**Density of states near the Fermi level and work function for films that contain gallium**

For 14 films that contain gallium, the density of states near the Fermi level and work function were calculated in GPAW 26.7.0 with LDA. The results are tabulated here. The crystal structures were relaxed beforehand with PBEsol.

```json
[
  {"crystal": "Zn2Ga4Au3(111)", "crystal structure": "–", "film": "10 Å, Zn at the surface", "DOS within 0.2 eV of the Fermi level (states/eV per atom)": 0.4, "work function (eV)": 4.450},
  {"crystal": "AlGaInAu2(0001)", "crystal structure": "–", "film": "13 Å, Al at the surface", "DOS within 0.2 eV of the Fermi level (states/eV per atom)": 0.4, "work function (eV)": 4.322},
  {"crystal": "Ga2Cu(001)", "crystal structure": "P4/mmm", "film": "17.3 Å", "DOS within 0.2 eV of the Fermi level (states/eV per atom)": 0.4, "work function (eV)": 4.958},
  {"crystal": "Ba3GaPt2Si3(001)", "crystal structure": "–", "film": "10 Å, Ga at the surface", "DOS within 0.2 eV of the Fermi level (states/eV per atom)": 0.4, "work function (eV)": 3.325},
  {"crystal": "ScTaAlGa(110)", "crystal structure": "–", "film": "7 Å, Al at the surface", "DOS within 0.2 eV of the Fermi level (states/eV per atom)": 1.0, "work function (eV)": 4.263},
  {"crystal": "Sc3Ta3AlGa3In2(110)", "crystal structure": "–", "film": "7 Å, In at the surface", "DOS within 0.2 eV of the Fermi level (states/eV per atom)": 0.9, "work function (eV)": 4.362},
  {"crystal": "AlGaPt2(110)", "crystal structure": "–", "film": "9 Å, Ga at the surface", "DOS within 0.2 eV of the Fermi level (states/eV per atom)": 0.4, "work function (eV)": 4.967},
  {"crystal": "GaIn2Te3(110)", "crystal structure": "–", "film": "13 Å, Ga at the surface", "DOS within 0.2 eV of the Fermi level (states/eV per atom)": 0.5, "work function (eV)": 4.740},
  {"crystal": "Ga5Pt6Ge(110)", "crystal structure": "–", "film": "10 Å, Ge at the surface", "DOS within 0.2 eV of the Fermi level (states/eV per atom)": 0.4, "work function (eV)": 5.050},
  {"crystal": "AlGaNi2(110)", "crystal structure": "–", "film": "8 Å, Ga at the surface", "DOS within 0.2 eV of the Fermi level (states/eV per atom)": 0.5, "work function (eV)": 5.045},
  {"crystal": "Li3Al2Ga2In(110)", "crystal structure": "–", "film": "9 Å, In at the surface", "DOS within 0.2 eV of the Fermi level (states/eV per atom)": 0.2, "work function (eV)": 4.079},
  {"crystal": "Zr5Hf3Ga2(11-20)", "crystal structure": "–", "film": "8 Å, Ga at the surface", "DOS within 0.2 eV of the Fermi level (states/eV per atom)": 1.4, "work function (eV)": 3.784},
  {"crystal": "Al16Ga2In3(100)", "crystal structure": "–", "film": "14 Å, Ga at the surface", "DOS within 0.2 eV of the Fermi level (states/eV per atom)": 0.4, "work function (eV)": 4.300},
  {"crystal": "Li2GaPd(110)", "crystal structure": "F-43m", "film": "12.8 Å", "DOS within 0.2 eV of the Fermi level (states/eV per atom)": 0.4, "work function (eV)": 3.951}
]
```

Range of the work function: from 3.325 eV for Ba3GaPt2Si3(001) to 5.050 eV for Ga5Pt6Ge(110). No clear relation between the density of states near the Fermi level and the work function is seen in this table.